Below are 8 crystals that contain scandium with their band gaps, as calculated using Quantum ESPRESSO with LDA. Prior to the calculations, each structure was relaxed with r2SCAN. The mean atomic mass is not a calculated result. It follows directly from the formula.

<table>
<tr><th>crystal</th><th>structure</th><th>mean atomic mass (u)</th><th>band gap (eV)</th></tr>
<tr><td>YSc2InN4</td><td>Cmmm</td><td>44</td><td>0.7</td></tr>
<tr><td>Sc3AlN4</td><td>P2_1/m</td><td>27</td><td>0.2</td></tr>
<tr><td>Sc4Al3N7</td><td>R-3m</td><td>26</td><td>0.4</td></tr>
<tr><td>KScAg4O4</td><td>I-4m2</td><td>58</td><td>1.0</td></tr>
<tr><td>Sc3InN4</td><td>P2/c</td><td>38</td><td>1.0</td></tr>
<tr><td>Y2Sc2InN5</td><td>C2/m</td><td>45</td><td>0.7</td></tr>
<tr><td>YSc4N5</td><td>R-3m</td><td>34</td><td>0.0</td></tr>
<tr><td>ScInN2</td><td>Pmc2_1</td><td>47</td><td>1.7</td></tr>
</table>

Of all entries, ScInN2 has the largest band gap at 1.7 eV, while YSc4N5 has the smallest at 0.0 eV. As a general tendency, a higher mean atomic mass goes with a larger band gap in this table. Against the tendency, Y2Sc2InN5 shows a higher mean atomic mass than Sc3InN4 (45 u vs. 38 u), while its band gap is smaller (0.7 eV vs. 1.0 eV).